For 11 crystals of three elements, the table gives minimum direct gaps. The values come from PBE+U calculations that I run in SIESTA. These values use structures that I first relax with PBEsol. I include the mean atomic mass for comparison, but it comes straight from the formula, not from the calculations.

| crystal | structure | mean atomic mass (u) | minimum direct gap (eV) |
|---|---|---|---|
| Si2N2O | Cmc2_1 | 20.0 | 5.17 |
| Mg2TiO4 | P-3m1 | 22.9 | 4.48 |
| Si2GeO6 | C222 | 25.0 | 4.67 |
| AlCoO3 | R-3 | 26.8 | 2.64 |
| ZrTiO4 | Pmn2_1 | 33.8 | 3.71 |
| HfTiO4 | P4/mmm | 48.4 | 2.05 |
| HfTiO4 | Cmmm | 48.4 | 2.62 |
| HfTiO4 | C2/m | 48.4 | 3.43 |
| MgHfO3 | I4/mcm | 50.2 | 2.08 |
| ZrCdO3 | R-3 | 50.3 | 3.42 |
| TaNbO5 | P2/m | 50.6 | 2.30 |

Crystals with a higher mean atomic mass mostly have a smaller minimum direct gap, though not without exception. Compare ZrCdO3 with HfTiO4 (P4/mmm). The mean atomic mass is 50.3 u for ZrCdO3 and 48.4 u for HfTiO4 (P4/mmm). The minimum direct gap is 3.42 eV and 2.05 eV. So ZrCdO3 has the higher mean atomic mass and yet the larger minimum direct gap. Another exception comes from HfTiO4 (C2/m) and AlCoO3. The mean atomic mass of HfTiO4 (C2/m) is higher, at 48.4 u compared with 26.8 u for AlCoO3, but HfTiO4 (C2/m) still shows a minimum direct gap of 3.43 eV, which is larger than the 2.64 eV of AlCoO3. The mean minimum direct gap is 2.54 eV among the crystals that contain hafnium (there are 4) and 3.77 eV among the others. The minimum direct gap is largest for Si2N2O, at 5.17 eV, and smallest for HfTiO4 (P4/mmm), at 2.05 eV. Nearly the same mean atomic mass, 50.2 u for MgHfO3 and 50.3 u for ZrCdO3, comes here with clearly different values of minimum direct gap: 2.08 eV and 3.42 eV.